**Computed band gap and formation energy for crystals that contain oxygen**

The following table gives band gap and formation energy for 16 crystals that contain oxygen. The values were obtained from PBE calculations performed with VASP. The mean atomic mass requires no calculation beyond the formula and is given for reference.

| crystal | band gap (eV) | formation energy (eV/atom) | mean atomic mass (u) |
|---|---|---|---|
| BaCaTi2O6 (P-6m2) | 1.62 | −2.8557 | 37 |
| Sr2ZrRuO6 (Pmm2) | 0.00 | −2.5176 | 46 |
| Si3GeO8 (Pmm2) | 3.55 | −2.3417 | 24 |
| ZrW3O8 (P2/m) | 0.00 | −2.1276 | 64 |
| VCrO3 (R3c) | 0.00 | −2.0625 | 30 |
| TiNbIr2O8 (Cmmm) | 0.00 | −1.8085 | 54 |
| CuScO2 (P4/mmm) | 0.00 | −1.8044 | 35 |
| WSnO5 (Pmn2_1) | 0.91 | −1.7839 | 55 |
| MgZn5O6 (R3) | 1.12 | −1.6451 | 37 |
| K2Nb2Se3O3 (R3m) | 0.00 | −1.4952 | 55 |
| KBa4P3O (I4/mcm) | 1.28 | −1.3161 | 77 |
| LiAuO2 (C2/c) | 1.17 | −0.9102 | 59 |
| LiPb2BiO6 (P4/mmm) | 0.00 | −0.8025 | 73 |
| AgBiO2 (Pmc2_1) | 0.86 | −0.6899 | 87 |
| CuAgO (Cmme) | 0.24 | −0.2933 | 62 |
| InAgO (P4_222) | 0.00 | −0.2909 | 80 |

Among the crystals listed, InAgO has the highest formation energy (−0.2909 eV/atom) and BaCaTi2O6 the lowest (−2.8557 eV/atom). Crystals with a higher formation energy tend to have a higher mean atomic mass as well.

The tendency does not hold for MgZn5O6 and ZrW3O8. Although MgZn5O6 has a higher formation energy (−1.6451 eV/atom, against −2.1276 eV/atom for ZrW3O8), its mean atomic mass of 37 u is lower than the 64 u of ZrW3O8. The comparison of VCrO3 with Sr2ZrRuO6 yields a further exception. Of the two, VCrO3 has the higher formation energy, −2.0625 eV/atom as opposed to −2.5176 eV/atom. Its mean atomic mass, however, is lower: 30 u for VCrO3 against 46 u for Sr2ZrRuO6.

Calculations at the PBE level typically yield band gaps below the measured values.